This table gives calculated values of the density of states near the Fermi level and Fermi velocity for 10 crystals of space group P4/mmm. All values come from SCAN calculations run in GPAW 26.7.0. For the structure relaxation, r2SCAN was used, which is not the method behind the values shown here.

```
crystal	DOS within 0.2 eV of the Fermi level (states/eV per atom)	mean Fermi velocity (×10⁵ m/s)
InSb	0.520	9.92
GaSb	0.503	10.15
ZnCdTe2	0.450	5.05
ZnHgSeS	0.260	6.53
MnGa2	0.347	6.36
ZnPbSeS	0.186	7.23
HgZnTe2	0.391	8.69
ZnPbTeS	0.313	5.60
MnIn2	0.563	6.07
HgPbSeS	0.254	6.20
```

Of all crystals in the table, MnIn2 has the highest density of states near the Fermi level (0.563 states/eV per atom), and ZnPbSeS has the lowest density of states near the Fermi level (0.186 states/eV per atom). If you sort the crystals by Fermi velocity, the density of states near the Fermi level column shows no clear pattern. Averaged over the 4 crystals that contain sulfur, the density of states near the Fermi level comes to 0.253 states/eV per atom. The other crystals average 0.462 states/eV per atom.